## Computed band gap, effective electron mass and effective hole mass of crystals that contain tellurium

For 11 crystals that contain tellurium, the table gives the band gap, effective electron mass and effective hole mass. These values come from calculations with PBEsol, carried out in GPAW. The mean atomic mass in the table is taken from the formula rather than from the calculations.

```
crystal          structure  band gap (eV)  electron mass (mₑ)  mean atomic mass (u)  hole mass (mₑ)
Na2TeO3                P-3          3.272               1.097                  36.9            2.91
Y2TeSe2              I-4m2          0.421               0.214                  92.7            0.97
Mg4Cd4TeSe3S4         Imm2          1.168               0.157                  65.0            0.37
Mg3CdTe4                Cm          1.736               0.139                  87.0            0.33
Mg3Cd3Te5Se             Cm          1.381               0.127                  93.9            0.33
AlCuTeS         I2_12_12_1          0.707               0.184                  62.5            0.32
Zn4TeSe2S               Cm          0.870               0.112                  72.4            0.27
AlInAg2Te4             I-4          0.579               0.064                 108.5            0.18
MgZnHgTe3             Imm2          0.724               0.071                 112.2            0.17
AlGa3Ag4Te4Se4          C2          0.402               0.054                  93.4            0.13
Zn2HgTe3              P3m1          0.279               0.034                 119.0            0.09
```

As a rule, though not a strict one, the crystals with a larger effective hole mass are also those with a larger effective electron mass. Mg3CdTe4 does not fit this tendency: its effective hole mass is larger than that of AlCuTeS (0.33 mₑ against 0.32 mₑ), yet its effective electron mass is smaller (0.139 mₑ against 0.184 mₑ). Of all the crystals listed, Na2TeO3 has the largest effective hole mass (2.91 mₑ) and Zn2HgTe3 the smallest (0.09 mₑ).